# Point defects in crystals that contain oxygen: maximum shift of a host atom, outward shift of the neighbours and defect formation energy

The table lists the maximum shift of a host atom, outward shift of the neighbours and defect formation energy of 12 point defects in crystals that contain oxygen. All values were calculated with MACE-MPA-0 in MACE.

| crystal | crystal structure | defect | max. shift of a host atom (Å) | mean outward shift of neighbours (Å) | defect formation energy (eV) |
|---|---|---|---|---|---|
| Mg2Zr3O8 | P6_3mc | Mg-on-Zr antisite, cell of 26 atoms | 0.138 | 0.030 | 6.231 |
| MgGa2O4 | R3m | Mg vacancy (4-fold site), cell of 27 atoms | 0.139 | 0.117 | 8.585 |
| ZrHfGe2O8 | I-4 | Ge vacancy (site 1 of 2), cell of 23 atoms | 0.167 | 0.158 | 10.349 |
| Zr10Al6O | P-31m | Zr vacancy (site 3 of 3), cell of 33 atoms | 0.169 | -0.130 | 2.338 |
| ZrGeO4 | I4_1/a | Ge-on-Zr antisite, cell of 24 atoms | 0.220 | -0.046 | 7.736 |
| ZrHfO4 | I4_1/a | O vacancy, cell of 23 atoms | 0.240 | 0.083 | 5.856 |
| HfSiO4 | I-4m2 | Si-on-Hf antisite, +1% biaxial strain in the (001) plane, cell of 24 atoms | 0.271 | -0.271 | 2.723 |
| Zn2Al3InO8 | Cm | Al vacancy (site 3 of 3), cell of 27 atoms | 0.342 | 0.182 | 11.162 |
| Ti3NbO8 | P2/m | O vacancy (site 2 of 4), cell of 23 atoms | 0.348 | 0.242 | 5.055 |
| Ba4Ta2O9 | P6_3/m | Ba vacancy (site 2 of 3), cell of 29 atoms | 0.359 | 0.221 | 6.616 |
| Ba2ZrTiO6 | P4mm | O vacancy (next to 1 Ti), cell of 29 atoms | 0.450 | 0.450 | 5.031 |
| NaSbO2 | C2/c | Sb vacancy, cell of 31 atoms | 1.286 | 0.619 | 1.702 |

The outward shift of the neighbours and the maximum shift of a host atom tend to rise together. A larger outward shift of the neighbours usually comes with a larger maximum shift of a host atom. Compare the Mg vacancy in MgGa2O4 and the Si-on-Hf antisite in HfSiO4. The outward shift of the neighbours of the Mg vacancy in MgGa2O4 is larger: 0.117 Å against -0.271 Å. But its maximum shift of a host atom is smaller: 0.139 Å against 0.271 Å. The Sb vacancy in NaSbO2 has the largest outward shift of the neighbours in the table, 0.619 Å. The Si-on-Hf antisite in HfSiO4 has the smallest outward shift of the neighbours, -0.271 Å. We treat neutral defects only. The reference for exchanged atoms is the pure elements.